Here are the effective electron mass and minimum direct gap of 8 crystals of three elements, as obtained from PBEsol calculations with GPAW. These runs start from structures that had already been relaxed with r2SCAN+D3(BJ).

```
crystal   structure  electron mass (mₑ)  minimum direct gap (eV)
ZrSn2S6        C2/m               0.723                      0.8
Mo4Se7S          Cm               0.620                      1.3
MoTeSe        P-3m1               0.586                      1.2
Hf3SeS5          R3               0.550                      1.4
ZnSn3O4        Pmm2               0.481                      1.7
BiTeCl       P6_3mc               0.193                      1.2
GaInS2          R3m               0.165                      0.9
Ga3In5S8       P3m1               0.165                      0.9
```

- The extremes of the minimum direct gap are ZnSn3O4 at 1.7 eV and ZrSn2S6 at 0.8 eV.
- There is no clear trend between the minimum direct gap and the effective electron mass here.
- Averaged over the 5 entries that contain sulfur, the minimum direct gap is 1.1 eV. The remaining crystals average 1.4 eV.